This table lists the maximum zone-centre phonon frequency without LO shift, minimum direct gap, minimum optical phonon frequency and density of 9 crystals that contain oxygen. We calculate all values with r2SCAN+rVV10 in the unnamed plane-wave code.

```
crystal    structure  max. phonon at Γ, no LO shift (cm⁻¹)  minimum direct gap (eV)  min. optical phonon at Γ (cm⁻¹)  density (g/cm³)
GaInO3           R-3                                 667.1                    2.627                            138.4             6.99
Ba2ZrTiO6       P4mm                                 765.2                    2.904                             93.5             6.13
YTaPb2O6        Amm2                                 796.2                    3.495                             46.9             8.44
Lu2Hf2O7       Fd-3m                                 816.7                    3.108                             25.4             9.86
Al2O3           C2/m                                 847.6                    5.863                            198.5             3.63
ZrTiPb2O6       Pmm2                                 729.3                    2.710                             11.8             7.92
ZnCdO2          P3m1                                 557.9                    0.374                             62.0             6.33
Lu2Pb2O7        C2/m                                 812.9                    1.574                           −137.7             8.08
La2TiPbO6        R-3                                 661.3                    2.365                             60.1             7.08
```

The table's highest density belongs to Lu2Hf2O7 (9.86 g/cm³), its lowest to Al2O3 (3.63 g/cm³). A higher density generally goes with a lower minimum optical phonon frequency in this table. YTaPb2O6 and ZrTiPb2O6 run against this tendency: YTaPb2O6 has the higher density (8.44 g/cm³ against 7.92 g/cm³), yet its minimum optical phonon frequency is higher (46.9 cm⁻¹ against 11.8 cm⁻¹).

A negative value in the phonon table marks an imaginary frequency, and an imaginary frequency shows that the structure is not stable in this form.